This entry covers 18 crystals that contain nickel. Their maximum atomic spin moment and band gap on the k-point mesh were calculated with r2SCAN, using VASP 6.6.1. The crystal structures had been relaxed with PBE+U before these calculations. Zero stands for any gap under 0.1 eV. Unlike the other columns, the mean atomic mass follows directly from the formula.

```
crystal,mean atomic mass (u),max. spin moment of an atom (μB),gap on the k-point mesh (eV)
Li5NiF8 (C2/m),17.5,2.20,0.84
Ba5VNi2O10 (I4/mmm),56.4,1.24,0.00
ZnCrNiO4 (Imma),34.3,2.64,0.00
Na3CoNi4O8 (C2/m),30.7,1.60,0.00
NiCu4F7 (F-43m),37.2,1.74,0.00
RbNiF3 (P6_3/mmc),40.2,1.74,3.24
K4Fe3NiF12 (Im-3m),30.5,3.68,0.33
CsNi4F13 (I-4),34.1,2.10,1.36
FeNi2P2O8 (P2_1/c),27.9,3.66,0.47
CsNiSiO4 (P31c),40.5,2.00,1.27
Sr2In2NiO6 (Cmce),50.9,1.44,0.00
ZrTlNiF7 (Cmcm),48.7,1.79,3.06
NiTeO4 (P2_1/c),41.7,1.68,0.76
NiTeO3 (Pnma),46.9,1.65,2.20
V3Fe2NiO8 (Cm),32.2,3.91,0.00
VNiF5 (C2/c),29.2,1.89,0.92
Na2CoNiO3 (C2/c),30.2,2.53,0.96
Ti3TlNiO8 (Cm),41.1,1.61,0.14
```

The maximum atomic spin moment is largest for V3Fe2NiO8, with 3.91 μB. It is smallest for Ba5VNi2O10, with 1.24 μB. Crystals with a larger maximum atomic spin moment mostly have a lower mean atomic mass. The tendency has exceptions. Compare CsNiSiO4 with Na3CoNi4O8. The maximum atomic spin moment of CsNiSiO4 is larger, at 2.00 μB versus 1.60 μB. Its mean atomic mass, at 40.5 u versus 30.7 u, is higher all the same. Averaged over the 3 crystals that contain iron, the maximum atomic spin moment is 3.75 μB. Averaged over all others, it is 1.86 μB.